We ran SevenNet-l3i5 calculations in SevenNet for 9 point defects in crystals that contain titanium, and the table shows the resulting change in volume per atom, substitution energy and distance to the site's neighbours.

| crystal | crystal structure | defect | change in volume (%) | substitution energy (eV) | mean distance to neighbours (Å) |
|---|---|---|---|---|---|
| Ti2SnC | P6_3/mmc | Nb-doped, +1.6% biaxial strain in the (0001) plane, cell of 32 atoms | 0.22 | 0.53 | 2.19 |
| TiO | Pm-3m | F-doped, cell of 24 atoms | 0.63 | 0.10 | 2.16 |
| Ti | hcp | Fe-doped, cell of 36 atoms | −1.11 | −0.20 | 2.77 |
| Ba2TiSnO6 | P4mm | N-doped, cell of 40 atoms | 0.51 | 4.89 | 2.10 |
| KLaTi2O6 | P4/mmm | Cl-doped, cell of 40 atoms | 3.21 | 2.85 | 2.33 |
| SrTiO3 | I4/mcm | Ru-doped, cell of 40 atoms | −1.27 | 9.52 | 2.74 |
| TiAl3 | I4/mmm | Nb-doped, cell of 36 atoms | 0.14 | 0.03 | 2.84 |
| TiH2 | fluorite | F-doped, cell of 24 atoms | 1.87 | −2.89 | 2.04 |
| HfTiSi4 | C2/m | Nb-doped, cell of 36 atoms | −0.71 | 0.13 | 2.73 |

The distance to the site's neighbours spans from 2.04 Å for F-doped TiH2 up to 2.84 Å for Nb-doped TiAl3. As a rule of thumb for this set, the larger the change in volume per atom, the smaller the distance to the site's neighbours, with some exceptions. An example that goes the other way: the change in volume per atom of Cl-doped KLaTi2O6 (3.21 %) is larger than that of N-doped Ba2TiSnO6 (0.51 %), and still Cl-doped KLaTi2O6 has a larger distance to the site's neighbours, 2.33 Å compared with 2.10 Å. The same happens with Nb-doped TiAl3 and Ru-doped SrTiO3. Although Nb-doped TiAl3 has a larger change in volume per atom than Ru-doped SrTiO3 (0.14 % versus −1.27 %), its distance to the site's neighbours of 2.84 Å is larger than that of Ru-doped SrTiO3, which is 2.74 Å.